We report the maximum atomic spin moment and density of states near the Fermi level of 12 point defects in crystals that contain iron. Every value results from a calculation with PBEsol in VASP.

| crystal | crystal structure | defect | max. spin moment of an atom (μB) | DOS within 0.4 eV of the Fermi level (states/eV per atom) |
|---|---|---|---|---|
| MnFeCo3Ni3 | P4mm | 8.33% Pd | 2.694 | 1.2 |
| FeCo5 | P-6m2 | 20% Ni | 2.161 | 1.1 |
| FeCo2Ni | P4/mmm | 25% Cu | 2.559 | 1.1 |
| FeCoPt2 | Cmmm | 12.5% Ni | 2.971 | 1.0 |
| Fe7Ni | Cmmm | Fe-on-Ni antisite, cell of 32 atoms | 2.426 | 1.0 |
| Fe7CoNi6 | P4/mmm | 16.7% Cu | 2.518 | 1.0 |
| FeCo2B | Pnma | 12.5% Mn | 2.638 | 0.9 |
| FeNiPdPt | Pmmm | 12.5% Ga | 3.126 | 0.9 |
| Fe | R-3m | 5% Co, +4.5% biaxial strain in the (111) plane | 2.388 | 0.9 |
| Fe8Co3Ni | Pm-3m | In-doped, cell of 24 atoms | 2.688 | 0.9 |
| FeNi | P4/mmm | Al-doped, cell of 32 atoms | 2.553 | 0.8 |
| FeP | Pnma | Te-doped, +4.5% biaxial strain in the (001) plane, cell of 32 atoms | 0.779 | 0.6 |

The entries do not reveal a consistent dependence of the maximum atomic spin moment on the density of states near the Fermi level. Of all entries, FeNiPdPt with 12.5% Ga shows the largest maximum atomic spin moment, at 3.126 μB, while Te-doped FeP shows the smallest maximum atomic spin moment, at 0.779 μB.